The 10 films that contain molybdenum in the following table are characterised by their surface energy and mean nearest-neighbour distance, each value being the result of a calculation with PET-OMat-S in UPET.

```
crystal        crystal structure    film  surface energy (J/m²)  mean nearest-neighbour distance (Å)
CoNiCuMo(100)              I-4m2   3.6 Å                  2.072                                2.387
NiMo(110)                 P4/nmm  11.1 Å                  2.217                                2.505
Co3Mo(111)            Cu3Au type   8.2 Å                  2.344                                2.420
ZrMoSi(110)                 Fmmm   6.6 Å                  2.054                                2.609
Ni4WMo(100)                 C2/m  11.4 Å                  2.496                                2.538
WMo3N4(11-20)              P-6m2   4.3 Å                  2.233                                2.064
Ta6Mo(001)                  C2/m  21.7 Å                  2.691                                2.778
TiAl4Mo(100)                P2/m  18.3 Å                  1.488                                2.666
Co2NiMo2(110)             I4/mmm   5.5 Å                  2.618                                2.478
MoGeC2(11-20)               P3m1   6.4 Å                  1.712                                1.941
```

The surface energy and the mean nearest-neighbour distance of these crystals do not appear to be related in any clear way. The highest surface energy in the table belongs to Ta6Mo(001) and the lowest to TiAl4Mo(100), the two values being 2.691 J/m² and 1.488 J/m².